The table below lists bulk modulus and mean nearest-neighbour distance for 8 crystals with the half-Heusler structure that contain phosphorus, calculated with PBEsol in GPAW. The mean atomic mass in the table is not a result of the calculations. It follows directly from the chemical formula.

<table>
<tr><th>crystal</th><th>bulk modulus (GPa)</th><th>mean nearest-neighbour distance (Å)</th><th>mean atomic mass (u)</th></tr>
<tr><td>VFeP</td><td>232.18</td><td>2.295</td><td>45.92</td></tr>
<tr><td>TiCoP</td><td>202.43</td><td>2.337</td><td>45.92</td></tr>
<tr><td>ZnCuP</td><td>110.39</td><td>2.425</td><td>53.30</td></tr>
<tr><td>ScNiP</td><td>143.66</td><td>2.432</td><td>44.87</td></tr>
<tr><td>ZrCoP</td><td>184.07</td><td>2.442</td><td>60.38</td></tr>
<tr><td>LiZnP</td><td>72.64</td><td>2.462</td><td>34.43</td></tr>
<tr><td>LuNiP</td><td>131.94</td><td>2.508</td><td>88.21</td></tr>
<tr><td>NaZnP</td><td>55.73</td><td>2.620</td><td>39.78</td></tr>
</table>

The bulk modulus ranges from 55.73 GPa for NaZnP to 232.18 GPa for VFeP. A larger mean nearest-neighbour distance mostly goes together with a lower bulk modulus in this table. One departure from this concerns ZrCoP and ZnCuP. Although the mean nearest-neighbour distance of ZrCoP is larger, at 2.442 Å against 2.425 Å, its bulk modulus is higher, at 184.07 GPa against 110.39 GPa. The mean bulk modulus is 79.59 GPa among the 3 crystals that contain zinc and 178.86 GPa among the remainder.